### A table of band gap, volume per atom and density for crystals of space group Cmcm

The table below lists the band gap, volume per atom and density of 7 crystals of space group Cmcm, all calculated with r2SCAN+rVV10 in the unnamed plane-wave code.

```
crystal	band gap (eV)	volume per atom (Å³)	density (g/cm³)
AlN	3.35	10.32	3.3
MgO	3.88	10.74	3.1
GaN	1.19	11.13	6.2
Na2CrO4	3.10	13.25	2.9
PbS	1.34	25.80	7.7
PbSe	1.17	28.41	8.4
CaBi2	0.00	30.56	8.3
```

As a rule, though not in every case, the crystals with a larger band gap are those with a smaller volume per atom. MgO and AlN go against this tendency: with a band gap of 3.88 eV, MgO exceeds AlN (3.35 eV) in this respect, yet its volume per atom, 10.74 Å³, is larger than that of AlN, 10.32 Å³.